### Calculated density, band gap, mean nearest-neighbour distance and formation energy for crystals of 5 elements

The density, band gap, mean nearest-neighbour distance and formation energy of 12 crystals of 5 elements were computed at the PBE level with VASP. The table below collects the results.

| crystal | structure | density (g/cm³) | band gap (eV) | mean nearest-neighbour distance (Å) | formation energy (eV/atom) |
|---|---|---|---|---|---|
| LaZrAlPbO6 | F-43m | 7.32 | 3.10 | 2.11 | −2.829 |
| Ba6Sr6Pb4S3O | Fmm2 | 4.94 | 0.00 | 3.04 | −1.104 |
| AlGa2In2Sb2As3 | Cm | 5.05 | 0.00 | 2.57 | −0.242 |
| Mn2Cu4SiGeS8 | Pm | 3.93 | 0.42 | 2.26 | −0.458 |
| Co4NiPdGe2O8 | C2/m | 6.70 | 0.00 | 1.93 | −0.930 |
| NaLiHfWO6 | R3 | 6.85 | 2.78 | 2.00 | −2.569 |
| Sr4TaNbAl2O12 | I4/mmm | 5.84 | 0.78 | 2.10 | −3.001 |
| Al8Co4Ni2PtRh | I4/mmm | 7.26 | 0.00 | 2.50 | −0.714 |
| Ba3SrTa2In2O12 | I4mm | 7.23 | 0.84 | 2.19 | −2.603 |
| KNaTaNbO6 | Pmmm | 5.59 | 1.84 | 2.16 | −2.598 |
| RbZn2BCl2O3 | R32 | 2.83 | 3.72 | 1.93 | −1.861 |
| Al3In3Bi2SbAs3 | Cm | 5.37 | 0.00 | 2.67 | −0.095 |

The formation energy of NaLiHfWO6 (−2.569 eV/atom) was close to that of Ba3SrTa2In2O12 (−2.603 eV/atom). Their band gap, however, was clearly different, at 2.78 eV and 0.84 eV. A higher formation energy generally went together with a smaller band gap. RbZn2BCl2O3 and Sr4TaNbAl2O12 did not follow this tendency. RbZn2BCl2O3 had the higher formation energy of the two (−1.861 eV/atom against −3.001 eV/atom), but its band gap of 3.72 eV was larger than the 0.78 eV of Sr4TaNbAl2O12. A further case was recorded for Mn2Cu4SiGeS8 and Ba6Sr6Pb4S3O: although the formation energy of Mn2Cu4SiGeS8 (−0.458 eV/atom) was higher than that of Ba6Sr6Pb4S3O (−1.104 eV/atom), the band gap of Mn2Cu4SiGeS8 (0.42 eV) was larger than that of Ba6Sr6Pb4S3O (0.00 eV). The 8 crystals that contain oxygen had a mean band gap of 1.63 eV, the others one of 0.10 eV.

Calculations of this kind did not show whether all of these crystals can be made, and some exist only on paper.